**Calculated ionisation energy and band gap for films with (11-20) faces**

Calculations with r2SCAN in the unnamed code supplied the ionisation energy and band gap for the 11 films with (11-20) faces listed here.

```
crystal            crystal structure    film  ionisation energy (eV)  band gap (eV)
LiAlO2(11-20)                   R-3m  14.0 Å                   6.059            4.3
NaAlO2(11-20)                   R-3m   8.6 Å                   5.215            3.8
AlBiO3(11-20)                    R3c   8.1 Å                   5.473            3.3
Zn4CdTeSe4(11-20)                R3m   4.1 Å                   5.984            2.8
ScInO3(11-20)                    R3c  10.9 Å                   6.805            2.6
AlInP2(11-20)                   P3m1  10.0 Å                   5.659            1.8
HgGeS(11-20)                    P3m1   8.9 Å                   5.228            0.9
Al4Sb3As(11-20)                  R3m  10.7 Å                   5.176            0.9
In3P2N(11-20)                   P3m1   5.9 Å                   5.200            0.8
ScInCu2O4(11-20)               P-3m1   8.1 Å                   4.329            0.7
Si2GeC(11-20)                   P3m1   3.5 Å                   4.727            0.3
```

Read row by row, the table suggests that the band gap mostly follows the ionisation energy upward. One departure from the rule concerns ScInO3(11-20) and NaAlO2(11-20). Although ScInO3(11-20) has the higher ionisation energy (6.805 eV, compared with 5.215 eV), its band gap of 2.6 eV is smaller than the 3.8 eV of NaAlO2(11-20). Similar ionisation energies of 5.215 eV and 5.200 eV conceal a clear difference in band gap between NaAlO2(11-20) and In3P2N(11-20): 3.8 eV compared with 0.8 eV. The spread in ionisation energy is bounded by ScInCu2O4(11-20), at 4.329 eV, and ScInO3(11-20), at 6.805 eV.